For 7 crystals that contain nickel, maximum zone-centre phonon frequency without LO shift, minimum optical phonon frequency and formation energy were calculated with PBEsol, using the unnamed code.

| crystal | structure | max. phonon at Γ, no LO shift (cm⁻¹) | min. optical phonon at Γ (cm⁻¹) | formation energy (eV/atom) |
|---|---|---|---|---|
| Al5Ni | I4/mcm | 415.4 | 126.0 | −0.25 |
| NbNi3 | P6_3/mmc | 271.0 | 116.1 | −0.32 |
| NiAg | R-3m | 249.9 | 114.8 | 0.28 |
| NiPd3Si8 | Pm-3m | 375.2 | 78.4 | −0.32 |
| Ni2BiBr | P-4m2 | 242.1 | 60.1 | 0.22 |
| SrNiTeO | Cmcm | 513.8 | 21.9 | −1.15 |
| Al3CoNiCu | Cmcm | 407.5 | −66.8 | −0.33 |

Where the maximum zone-centre phonon frequency without LO shift is higher, the formation energy is usually lower. An exception: Al5Ni has a higher maximum zone-centre phonon frequency without LO shift than NbNi3 (415.4 cm⁻¹ against 271.0 cm⁻¹), while its formation energy is higher (−0.25 eV/atom against −0.32 eV/atom). Formation energy ranges from −1.15 eV/atom for SrNiTeO to 0.28 eV/atom for NiAg.

A negative frequency in the table marks an imaginary mode. Such a mode means the structure is unstable as given.